**Gap between filled and empty levels and change in volume per atom for a set of point defects in crystals that contain copper**

This section reports the gap between filled and empty levels and change in volume per atom of 17 point defects in crystals that contain copper. The values were computed at the HSE06 level using the unnamed code.

```
crystal,crystal structure,defect,gap between filled and empty levels (eV),change in volume (%)
Sr2ZnCu2S2O2,I4/mmm,25% Cl,0.00,5.315
InCuSe2,I-42d,25% W,0.00,4.539
CuBC4N4,P-43m,"Ag-doped, cell of 40 atoms",4.78,4.469
GaCuTe2,I-42d,25% Ag,1.23,2.901
Cu2SiS3,Cmc2_1,"Cd-doped, cell of 36 atoms",0.94,2.454
CuScO2,P6_3/mmc,"Se-doped, cell of 32 atoms",3.18,2.104
Cu2ZnSnS4,I-4,"Se-doped, cell of 32 atoms",1.37,1.908
CuPN2,I-42d,6.25% Mo,1.81,1.764
LaCuO2,R-3m,12.5% Cd,0.76,1.597
ZnCu2GeS4,I-42m,5% Cl,0.96,1.420
GaCuO2,Pna2_1,"Ge-doped, cell of 32 atoms",0.00,1.231
ZnCu2SiSe4,Pmn2_1,"Ga-doped, cell of 32 atoms",0.00,0.594
Cu2ZnSnSe4,I-42m,"Li-doped, cell of 40 atoms",0.79,0.531
Al2CuAgTe4,I-4,"Bi-doped, cell of 32 atoms",0.00,0.484
Cu2HgSiTe4,I-42m,"Ge-doped, cell of 40 atoms",0.82,0.458
CuBSe2,I-42d,"S-doped, cell of 32 atoms",2.38,-1.103
CuSbS2,Pnma,"C-doped, cell of 32 atoms",0.00,-1.673
```

The change in volume per atom ranges from −1.673 % for C-doped CuSbS2 to 5.315 % for Sr2ZnCu2S2O2 with 25% Cl. The gap between filled and empty levels and the change in volume per atom appear to vary independently of each other within this set.